**Ionisation energy, minimum direct gap, surface energy and electron affinity of films with (100) faces that contain selenium**

The table lists the ionisation energy, minimum direct gap, surface energy and electron affinity of 17 films with (100) faces that contain selenium, calculated with PBEsol in VASP.

```
crystal,crystal structure,film,ionisation energy (eV),minimum direct gap (eV),surface energy (J/m²),electron affinity (eV)
MgCd2Se3(100),I-4m2,6.4 Å,5.73,1.755,0.42,4.0
Zn5Se2S3(100),C2,8.6 Å,5.71,1.514,0.89,4.2
HgGeSe2(100),Pmn2_1,3.9 Å,5.53,0.578,0.21,5.3
ZnTl2GeSe4(100),I-42m,4.0 Å,5.49,0.859,0.25,4.6
Sc2TeSe2(100),I-4m2,8.2 Å,5.45,0.302,0.35,5.1
Ga2SeS(100),Pmn2_1,5.6 Å,5.44,0.355,0.66,5.1
Cd3Hg2Se5(100),I-4m2,6.5 Å,5.42,1.006,0.30,4.4
GaInSeS(100),Pmn2_1,5.8 Å,5.41,0.620,0.60,4.8
Cd4HgTe4Se(100),Imm2,9.1 Å,5.29,1.216,0.24,4.1
Zn3TeSeS(100),Imm2,6.1 Å,5.25,1.518,0.41,3.8
BaSeS3(100),P2_1/m,5.4 Å,5.10,1.509,0.27,3.6
Sn4PbSe5(100),I4/mmm,4.2 Å,4.75,1.369,0.25,3.6
Pb5Te2Se3(100),C2/m,6.4 Å,4.69,0.799,0.48,3.9
In2AgAsSe2(100),I-4m2,4.3 Å,4.64,0.328,0.37,4.3
SnPbTeSe(100),P4/nmm,4.4 Å,4.61,1.179,0.26,3.6
SnPb2TeSe2(100),Imm2,8.7 Å,4.47,0.534,0.29,3.9
RbLiSe(100),P4/nmm,11.4 Å,4.00,2.127,0.38,1.9
```

Of all entries, MgCd2Se3(100) has the highest ionisation energy, at 5.73 eV, while RbLiSe(100) has the lowest, at 4.00 eV. Broadly, ionisation energy and electron affinity rise together, so a higher ionisation energy usually means a larger electron affinity. The trend fails for MgCd2Se3(100) against GaInSeS(100). With the higher ionisation energy (5.73 eV against 5.41 eV), MgCd2Se3(100) has the smaller electron affinity (4.0 eV against 4.8 eV). The 4 crystals that contain lead average 4.63 eV in ionisation energy, the others 5.27 eV.